# Crystals of four elements: shear modulus and formation energy

The table lists shear modulus and formation energy for 8 crystals of four elements. All values were calculated with SevenNet-l3i5 in SevenNet.

| crystal | structure | shear modulus (GPa) | formation energy (eV/atom) |
|---|---|---|---|
| Fe2Ni2Pd3Pt | Pmm2 | 64.64 | -0.10 |
| Sc2Zn4CoPb4 | Pmm2 | 14.76 | -0.11 |
| Ti2TaSi4Ge2 | P2 | 68.77 | -0.48 |
| PdIr3Si2Ge2 | Pm | 39.86 | -0.53 |
| PdPt2RuSi4 | Pm | 39.50 | -0.64 |
| NaInSnO4 | Pmc2_1 | 48.04 | -1.64 |
| HfGe2SnO8 | P2 | 87.79 | -2.02 |
| CsAlSiO4 | Pnc2 | 29.89 | -2.71 |

Formation energy does not tell us much about shear modulus here. There is no clear pattern.

A caveat: calculations of this kind cannot tell us if every crystal here can be made. Some are known only on paper.